**Crystals of space group P3m1: volume per atom and transverse speed of sound**

The calculations used PBEsol as implemented in VASP. They were carried out for 13 crystals of space group P3m1. The table gives the resulting volume per atom and transverse speed of sound.

```
crystal     volume per atom (Å³)  transverse speed of sound (km/s)
HgZnTe2                     31.2                              1.57
MgCdTeSe                    30.5                              1.66
AlInBiP                     28.4                              2.07
Cd4SiGeO8                   13.5                              2.16
AlGaInSb3                   30.8                              2.18
Ge2SnTe3                    27.9                              2.18
LuScO3                      11.5                              2.27
AlInSbAs                    28.7                              2.32
Zn6TeSe3S2                  22.2                              2.39
Al5InP6                     21.2                              3.83
Si7Sn                       21.6                              3.89
Ta2WCN2                     10.6                              4.09
Sc3Ga2InN6                  13.4                              4.30
```

Sc3Ga2InN6 has the highest transverse speed of sound of the table, 4.30 km/s. HgZnTe2 has the lowest, 1.57 km/s. Where the volume per atom is larger, the transverse speed of sound is mostly lower.

AlInSbAs and Cd4SiGeO8 go against this tendency. AlInSbAs has the larger volume per atom, 28.7 Å³ against 13.5 Å³. Yet its transverse speed of sound is higher, 2.32 km/s against 2.16 km/s. A further exception involves Si7Sn and LuScO3. The volume per atom is 21.6 Å³ for Si7Sn and 11.5 Å³ for LuScO3. So Si7Sn has the larger volume per atom. Its transverse speed of sound of 3.89 km/s is nevertheless higher than the 2.27 km/s of LuScO3.